## Calculated volume per atom and Young's modulus for crystals of three elements

Calculated quantities: volume per atom and Young's modulus. Set: 16 crystals of three elements. Method: PBEsol. Program: unnamed code.

```json
[
  {"crystal": "VMoN2 (P-6m2)", "volume per atom (Å³)": 9.143, "Young's modulus (GPa)": 598.2},
  {"crystal": "NbMoN2 (P-6m2)", "volume per atom (Å³)": 10.269, "Young's modulus (GPa)": 507.6},
  {"crystal": "Nb5MoN6 (P-31m)", "volume per atom (Å³)": 10.470, "Young's modulus (GPa)": 519.0},
  {"crystal": "Hf3VN4 (Pm-3m)", "volume per atom (Å³)": 10.905, "Young's modulus (GPa)": 414.2},
  {"crystal": "InPO4 (I4_1/amd)", "volume per atom (Å³)": 11.074, "Young's modulus (GPa)": 159.8},
  {"crystal": "Sc2HfN3 (P-3m1)", "volume per atom (Å³)": 11.210, "Young's modulus (GPa)": 430.0},
  {"crystal": "NbSi3C4 (P3m1)", "volume per atom (Å³)": 11.222, "Young's modulus (GPa)": 265.4},
  {"crystal": "Sc2ZrN3 (P-3m1)", "volume per atom (Å³)": 11.347, "Young's modulus (GPa)": 417.4},
  {"crystal": "NbSiC2 (R3m)", "volume per atom (Å³)": 12.144, "Young's modulus (GPa)": 209.1},
  {"crystal": "Ce2CuO4 (I4/mmm)", "volume per atom (Å³)": 12.907, "Young's modulus (GPa)": 174.4},
  {"crystal": "Ga2In5N7 (R3m)", "volume per atom (Å³)": 14.310, "Young's modulus (GPa)": 155.6},
  {"crystal": "ScIn3C3 (P6_3/mmc)", "volume per atom (Å³)": 15.156, "Young's modulus (GPa)": 185.0},
  {"crystal": "Ti6SiGe2 (P-62m)", "volume per atom (Å³)": 15.690, "Young's modulus (GPa)": 208.1},
  {"crystal": "Si2Ge3C (P3m1)", "volume per atom (Å³)": 18.203, "Young's modulus (GPa)": 142.8},
  {"crystal": "GaIn6P7 (R3)", "volume per atom (Å³)": 24.551, "Young's modulus (GPa)": 88.8},
  {"crystal": "In4BiAs3 (P-43m)", "volume per atom (Å³)": 30.453, "Young's modulus (GPa)": 57.5}
]
```

Volume per atom ranges from 9.143 Å³ for VMoN2 to 30.453 Å³ for In4BiAs3. Young's modulus and volume per atom tend to move in opposite directions in this table. NbSiC2 and InPO4 deviate from this tendency. NbSiC2 has the higher Young's modulus of the two (209.1 GPa against 159.8 GPa), yet its volume per atom is larger than that of InPO4 (12.144 Å³ against 11.074 Å³). Sc2HfN3 and Hf3VN4 also run counter to the tendency. Of the two, Sc2HfN3 has the higher Young's modulus (430.0 GPa versus 414.2 GPa), while its volume per atom is larger (11.210 Å³ versus 10.905 Å³). The 5 crystals that contain indium have a mean volume per atom of 19.109 Å³. The others have a mean of 12.137 Å³.